The table below gives the mean nearest-neighbour distances of 13 crystals that contain silver, calculated with PBEsol in VASP 6.6.1. The mean atomic mass follows from the formula of each crystal and was not calculated.

```
crystal               mean nearest-neighbour distance (Å)  mean atomic mass (u)
AgRu5WMo (Amm2)                                      2.67                 111.6
Zn4In2CuAgSe8 (Amm2)                                 2.46                  80.9
HfAg (P4/nmm)                                        2.85                 143.2
MgZnAg2H6 (Fm-3m)                                    1.95                  31.1
Ag2S (Cmcm)                                          2.42                  82.6
Ag3O4 (P2_1/c)                                       2.03                  55.4
NiCuAgSn (F-43m)                                     2.68                  87.2
Cu3AgPt2 (P3m1)                                      2.59                 114.8
LiAlAg2 (Heusler)                                    2.70                  62.4
Hf2GaAgO6 (P4/mmm)                                   2.16                  63.1
NbAg (P4/nmm)                                        2.80                 100.4
In3Ag3TeSe5 (Cm)                                     2.74                  99.2
MgCd4Ag5 (P4/mmm)                                    2.86                 101.3
```

You will see that mean nearest-neighbour distance and mean atomic mass tend to rise together: where the mean nearest-neighbour distance is larger, the mean atomic mass is mostly higher as well. The tendency does not hold everywhere. Take In3Ag3TeSe5 and Cu3AgPt2: In3Ag3TeSe5 has the larger mean nearest-neighbour distance, 2.74 Å against 2.59 Å, but its mean atomic mass of 99.2 u is lower than the 114.8 u of Cu3AgPt2. With 2.67 Å and 2.70 Å, AgRu5WMo and LiAlAg2 are almost equal in mean nearest-neighbour distance, yet the mean atomic mass is 111.6 u for AgRu5WMo and 62.4 u for LiAlAg2. Of all the crystals listed, MgCd4Ag5 has the largest mean nearest-neighbour distance (2.86 Å) and MgZnAg2H6 the smallest (1.95 Å).